Here 14 crystals of two elements are listed with minimum optical phonon frequency, elastic constant C11, formation energy and volume per atom. These values were calculated in SIESTA with LDA.

<table>
<tr><th>crystal</th><th>structure</th><th>min. optical phonon at Γ (cm⁻¹)</th><th>C11 (GPa)</th><th>formation energy (eV/atom)</th><th>volume per atom (Å³)</th></tr>
<tr><td>In4Pt</td><td>Im-3m</td><td>-40</td><td>110</td><td>-0.077</td><td>24.1</td></tr>
<tr><td>SnS2</td><td>Fd-3m</td><td>52</td><td>71</td><td>-0.619</td><td>22.5</td></tr>
<tr><td>In2Pd</td><td>antifluorite</td><td>137</td><td>132</td><td>-0.391</td><td>20.9</td></tr>
<tr><td>GaP</td><td>wurtzite</td><td>76</td><td>165</td><td>-0.389</td><td>19.9</td></tr>
<tr><td>TaS2</td><td>CdI2 type</td><td>228</td><td>198</td><td>-1.284</td><td>17.6</td></tr>
<tr><td>Ge3C</td><td>P-4m2</td><td>97</td><td>184</td><td>0.564</td><td>16.8</td></tr>
<tr><td>GaAu3</td><td>Cu3Au type</td><td>58</td><td>175</td><td>-0.064</td><td>16.5</td></tr>
<tr><td>Ag3Au2</td><td>R-3m</td><td>39</td><td>216</td><td>-0.032</td><td>16.4</td></tr>
<tr><td>HfS</td><td>WC type</td><td>322</td><td>269</td><td>-1.884</td><td>16.3</td></tr>
<tr><td>NbP</td><td>I4_1md</td><td>188</td><td>355</td><td>-1.120</td><td>15.4</td></tr>
<tr><td>Al5Co</td><td>R-3c</td><td>-95</td><td>202</td><td>-0.098</td><td>13.8</td></tr>
<tr><td>FeNi</td><td>P4/mmm</td><td>228</td><td>437</td><td>-0.044</td><td>10.3</td></tr>
<tr><td>SiC</td><td>P6_3mc</td><td>191</td><td>512</td><td>-0.282</td><td>10.3</td></tr>
<tr><td>TaN</td><td>NiAs type</td><td>126</td><td>716</td><td>-1.598</td><td>10.2</td></tr>
</table>

Of the crystals in the table, TaN has the highest elastic constant C11, at 716 GPa. The lowest elastic constant C11 belongs to SnS2, at 71 GPa. The table shows a tendency. As the volume per atom grows, the elastic constant C11 mostly falls. One exception is TaS2. Its volume per atom of 17.6 Å³ exceeds the 16.5 Å³ of GaAu3. Its elastic constant C11, 198 GPa, is nevertheless higher than the 175 GPa of GaAu3. The comparison of HfS with Al5Co gives one more exception. The volume per atom is 16.3 Å³ for HfS and 13.8 Å³ for Al5Co, so HfS has the larger value. The elastic constant C11 is 269 GPa for HfS and 202 GPa for Al5Co, which makes it higher for HfS. The volume per atom hardly separates FeNi (10.3 Å³) from TaN (10.2 Å³). The elastic constant C11 does, at 437 GPa against 716 GPa. Negative entries in the table denote imaginary phonon frequencies. Such a frequency shows that the structure is unstable in the form given.